For 6 crystals of space group C222 that contain tellurium we compute the formation energy and lattice parameter c with PET-MAD-S 1.6+D3(BJ) in UPET. The table gives the values.

\begin{tabular}{lrr}
\hline
crystal & formation energy (eV/atom) & c (Å) \\
\hline
Hg6Te4SeS & -0.197 & 6.38 \\
MgCdHgTe3 & -0.599 & 6.48 \\
Cd6Te4SeS & -0.608 & 6.33 \\
Zn6Te4SeS & -0.663 & 5.88 \\
Cd10TeSe8S & -0.727 & 6.11 \\
Mg6Te4SeS & -1.213 & 6.19 \\
\hline
\end{tabular}

The lattice parameter c is largest for MgCdHgTe3, at 6.48 Å, and smallest for Zn6Te4SeS, at 5.88 Å. The formation energy and the lattice parameter c tend to move together: where the formation energy is higher, the lattice parameter c is usually larger too. Zn6Te4SeS departs from this tendency. Its formation energy is higher than that of Mg6Te4SeS (−0.663 eV/atom against −1.213 eV/atom), but its lattice parameter c is smaller (5.88 Å against 6.19 Å). The lattice parameter c rises steadily through the series Zn6Te4SeS 5.88 Å, Cd6Te4SeS 6.33 Å, Hg6Te4SeS 6.38 Å, in which one element descends its group.